Results for crystals of two elements: density of states near the Fermi level, formation energy, mean nearest-neighbour distance and density

The table below lists the density of states near the Fermi level, formation energy, mean nearest-neighbour distance and density of 9 crystals of two elements, which I calculated with PBEsol in VASP.

```
crystal             DOS within 0.2 eV of the Fermi level (states/eV per atom)  formation energy (eV/atom)  mean nearest-neighbour distance (Å)  density (g/cm³)
NiPt2 (fluorite)                                                          1.4                      0.2756                                 2.46           16.293
Hf5Te4 (I4/m)                                                             0.5                     -0.7083                                 2.90           11.113
Co3Pd (Fm-3m)                                                             1.1                      0.2077                                 2.48            9.993
Pb5C3 (Pmm2)                                                              0.3                      1.3071                                 2.40            9.854
TiPd2 (I4/mmm)                                                            0.7                     -0.6344                                 2.65            9.687
Zn2Sb (P4/nmm)                                                            0.4                      0.1095                                 2.69            7.497
InAs (P4/mmm)                                                             0.5                      0.1505                                 2.84            6.807
LiCd (CsCl type)                                                          0.3                     -0.2556                                 2.82            5.746
TmMg3 (Cu3Au type)                                                        2.9                     -0.0239                                 3.30            3.963
```

As a rough rule, the higher the formation energy, the smaller the mean nearest-neighbour distance, with some exceptions. I would point to InAs and TiPd2 as a case that goes against this. Although InAs has the higher formation energy (0.1505 eV/atom, compared with -0.6344 eV/atom), its mean nearest-neighbour distance (2.84 Å) is larger than that of TiPd2 (2.65 Å).